### Table of density of states near the Fermi level and lattice parameter a for crystals of space group I422

For 9 crystals of space group I422, the density of states near the Fermi level and lattice parameter a were calculated with PBE, using SIESTA 5.4.2, and are collected in the table.

\begin{tabular}{lrr}
\hline
crystal & DOS within 0.2 eV of the Fermi level (states/eV per atom) & a (Å) \\
\hline
YAl3Te4 & 0.6 & 8.01 \\
In4CuAg & 0.4 & 6.93 \\
LaGa3Te4 & 0.3 & 8.05 \\
YIn3Te4 & 0.4 & 7.92 \\
YGa3Te4 & 0.3 & 7.88 \\
In4CuPd & 0.4 & 6.77 \\
LuGa3Te4 & 0.3 & 7.78 \\
Al4CuRh & 0.4 & 6.06 \\
In4CuAu & 0.4 & 6.92 \\
\hline
\end{tabular}

LaGa3Te4 shows the largest lattice parameter a of the table and Al4CuRh the smallest. Across the table, the density of states near the Fermi level shows no clear dependence on the lattice parameter a. No monotonic trend in lattice parameter a is found down the group in the series YAl3Te4 8.01 Å, YGa3Te4 7.88 Å, YIn3Te4 7.92 Å, in which only one element is varied. The 5 crystals that contain tellurium have a mean lattice parameter a of 7.93 Å, against 6.67 Å for the remaining crystals. The crystals YAl3Te4 and LaGa3Te4 have nearly the same lattice parameter a (8.01 Å and 8.05 Å) but clearly different values of density of states near the Fermi level (0.6 states/eV per atom and 0.3 states/eV per atom).